In the table, 12 crystals of three elements are given with their volume per atom and density, which were obtained from PET-OMat-S calculations in UPET.

<table>
<tr><th>crystal</th><th>volume per atom (Å³)</th><th>density (g/cm³)</th></tr>
<tr><td>Re2MoO9 (Cmmm)</td><td>15.1</td><td>5.628</td></tr>
<tr><td>NdNi2Si2 (I4/mmm)</td><td>15.8</td><td>6.695</td></tr>
<tr><td>SrZrO3 (cubic perovskite)</td><td>14.5</td><td>5.182</td></tr>
<tr><td>AgSbSe2 (R-3m)</td><td>24.2</td><td>6.655</td></tr>
<tr><td>TiFeO3 (R-3)</td><td>10.9</td><td>4.613</td></tr>
<tr><td>AlCuS2 (R3m)</td><td>18.9</td><td>3.400</td></tr>
<tr><td>Al4Ga3As7 (R3m)</td><td>23.7</td><td>4.219</td></tr>
<tr><td>BeAgP (P4/nmm)</td><td>14.6</td><td>5.618</td></tr>
<tr><td>La3ZnTl2 (P-3m1)</td><td>30.3</td><td>8.126</td></tr>
<tr><td>AlIn2As3 (P-3m1)</td><td>22.0</td><td>6.046</td></tr>
<tr><td>VCo2Si6 (P-3m1)</td><td>13.7</td><td>4.550</td></tr>
<tr><td>Co10NiPd5 (Pm)</td><td>12.4</td><td>9.883</td></tr>
</table>

The volume per atom of La3ZnTl2, 30.3 Å³, is the largest value in the table. At the other end, 10.9 Å³ is obtained for TiFeO3. In this table, density and volume per atom do not appear to be related in any clear way. Mean atomic mass divided by volume per atom gives the density. When u and Å³ are used, multiplication by 1.6605 yields g/cm³. Among the listed crystals, 3 contain oxygen. Their mean volume per atom is 13.5 Å³, against 19.5 Å³ for the others. The density of NdNi2Si2, 6.695 g/cm³, is close to that of AgSbSe2, 6.655 g/cm³. The volume per atom, however, is 15.8 Å³ for NdNi2Si2 and 24.2 Å³ for AgSbSe2.